Crystals that contain tantalum: formation energies

Let's look at 9 crystals that contain tantalum. We use GPAW with PBEsol to calculate their formation energies, and the table sums them up. The formula alone fixes the mean atomic mass, so that column needs no calculation.

| crystal | structure | formation energy (eV/atom) | mean atomic mass (u) |
|---|---|---|---|
| SrTa2Ag2Te7 | I4/mmm | -0.17 | 130 |
| TaWGe2 | P4/mmm | 0.46 | 128 |
| TaNbSbAs2P | Cm | -0.49 | 96 |
| Ta3Nb3AsP5 | Cm | -1.00 | 88 |
| TaW2Mo3N6 | P3m1 | -0.33 | 77 |
| Ta4S5O5 | P-1 | -1.57 | 69 |
| TaNb2C3 | I4/mmm | -0.66 | 67 |
| Zr2TaNbC2N2 | Pc | -1.24 | 64 |
| TiTaNbC3 | P-3m1 | -0.77 | 60 |

TaWGe2 has the highest formation energy in the table, 0.46 eV/atom, and Ta4S5O5 has the lowest, -1.57 eV/atom. The table shows a clear tendency. Crystals whose mean atomic mass is higher mostly have a formation energy that is higher too. Compare Ta4S5O5 with TiTaNbC3. With 69 u against 60 u, Ta4S5O5 has the higher mean atomic mass, yet its formation energy of -1.57 eV/atom comes out lower than the -0.77 eV/atom we find for TiTaNbC3.